**Minimum direct gaps for a set of crystals that contain tellurium**

This table holds the minimum direct gaps that I calculated for 7 crystals that contain tellurium. The calculations were done with rev-vdW-DF2 in VASP 6.6.1. I took the crystal structures from a previous relaxation with PBE+D3(BJ). The column with the mean atomic mass comes from the formulas, not from the calculations.

| crystal | structure | mean atomic mass (u) | minimum direct gap (eV) |
|---|---|---|---|
| Ga5InTe6 | Cm | 102.4 | 0.6 |
| WTeS | C2/m | 114.5 | 1.1 |
| Sb4Te3S3 | Cm | 96.6 | 0.2 |
| Ca2Sb2Te5 | P-3m1 | 106.9 | 0.4 |
| CdPbTeSe | R3m | 131.5 | 1.0 |
| CuTe2Cl | P2_1/c | 88.5 | 0.7 |
| Bi2Te3 | R-3m | 160.2 | 0.2 |

Comparing the minimum direct gap with the mean atomic mass, I find no consistent pattern.